This section turns to 9 crystals that contain iodine, whose effective hole mass and bulk modulus were computed with PBE+D3 as implemented in CP2K and are listed in the table that follows.

```
crystal,hole mass (mₑ),bulk modulus (GPa)
KCuAgI3 (Pmm2),1.6,23.8
Na2CuAgI4 (P-42m),1.1,20.4
Li4PbSe2I2 (P4/mmm),0.8,25.6
BaLi4Se2I2 (P4/mmm),0.7,23.4
CdHgI4 (P-4m2),0.7,14.0
SrLi4Se2I2 (P4/mmm),0.7,25.1
CaLi4Se2I2 (P4/mmm),0.6,26.3
CuAg3I4 (P-43m),0.5,33.2
Ag2PbAsI (P3m1),0.3,34.2
```

Within this set, KCuAgI3 has the largest effective hole mass, at 1.6 mₑ, whereas Ag2PbAsI has the smallest effective hole mass, at 0.3 mₑ. Broadly speaking, the bulk modulus falls as the effective hole mass rises in this set, so that crystals with a larger effective hole mass mostly show a lower bulk modulus. An exception can be seen in KCuAgI3 compared with CdHgI4, since KCuAgI3 has a larger effective hole mass (1.6 mₑ as opposed to 0.7 mₑ) but a higher bulk modulus (23.8 GPa as opposed to 14.0 GPa).